**Band gap and longitudinal speed of sound of crystals that contain indium**

For 6 crystals that contain indium, the band gap and longitudinal speed of sound shown below come from calculations with LDA, run in Quantum ESPRESSO.

| crystal | band gap (eV) | longitudinal speed of sound (km/s) |
|---|---|---|
| YAlIn2N4 (P2/m) | 0.5 | 6.78 |
| LiIn2Rh (Heusler) | 0.0 | 4.48 |
| ScInO3 (R3c) | 3.0 | 6.96 |
| ScInN2 (P-4m2) | 1.3 | 6.24 |
| AlInAs2 (P-4m2) | 0.6 | 4.81 |
| In3As2P (I-4m2) | 0.0 | 4.33 |

By and large, the higher the longitudinal speed of sound, the larger the band gap. YAlIn2N4 and ScInN2 go against this tendency. YAlIn2N4 has the higher longitudinal speed of sound (6.78 km/s against 6.24 km/s), yet its band gap is smaller than that of ScInN2: 0.5 eV compared with 1.3 eV.